# Computed minimum optical phonon frequency and Poisson's ratio across crystals that contain platinum

Here you will find 12 crystals that contain platinum together with their minimum optical phonon frequency and Poisson's ratio. Every value comes from a MACE-MPA-0 calculation run in MACE.

```json
[
  {"crystal": "HfPt7Si8 (Pm)", "min. optical phonon at Γ (cm⁻¹)": 32, "Poisson's ratio": 0.359},
  {"crystal": "Co7Pd6Pt (P4/mmm)", "min. optical phonon at Γ (cm⁻¹)": 40, "Poisson's ratio": 0.288},
  {"crystal": "Ni2PtSi6 (I4/mmm)", "min. optical phonon at Γ (cm⁻¹)": 44, "Poisson's ratio": 0.401},
  {"crystal": "Co2NiPt5Si8 (Cm)", "min. optical phonon at Γ (cm⁻¹)": 61, "Poisson's ratio": 0.315},
  {"crystal": "Al3Cu4AgPt2 (Cm)", "min. optical phonon at Γ (cm⁻¹)": 66, "Poisson's ratio": 0.345},
  {"crystal": "Fe5NiPt2 (Cmmm)", "min. optical phonon at Γ (cm⁻¹)": 79, "Poisson's ratio": 0.338},
  {"crystal": "LiInPt2 (P4/mmm)", "min. optical phonon at Γ (cm⁻¹)": 84, "Poisson's ratio": 0.310},
  {"crystal": "TiCo3Pt3Mo (P-4m2)", "min. optical phonon at Γ (cm⁻¹)": 102, "Poisson's ratio": 0.294},
  {"crystal": "FeCo2Pt (Pmmm)", "min. optical phonon at Γ (cm⁻¹)": 103, "Poisson's ratio": 0.328},
  {"crystal": "NiPt3 (Cu3Au type)", "min. optical phonon at Γ (cm⁻¹)": 110, "Poisson's ratio": 0.358},
  {"crystal": "Al4NiPt (I422)", "min. optical phonon at Γ (cm⁻¹)": 132, "Poisson's ratio": 0.329},
  {"crystal": "PtGeAs (half-Heusler)", "min. optical phonon at Γ (cm⁻¹)": 134, "Poisson's ratio": 0.390}
]
```

If you compare minimum optical phonon frequency with Poisson's ratio row by row, no consistent trend shows up. The highest Poisson's ratio in this set belongs to Ni2PtSi6 (0.401). The lowest belongs to Co7Pd6Pt (0.288).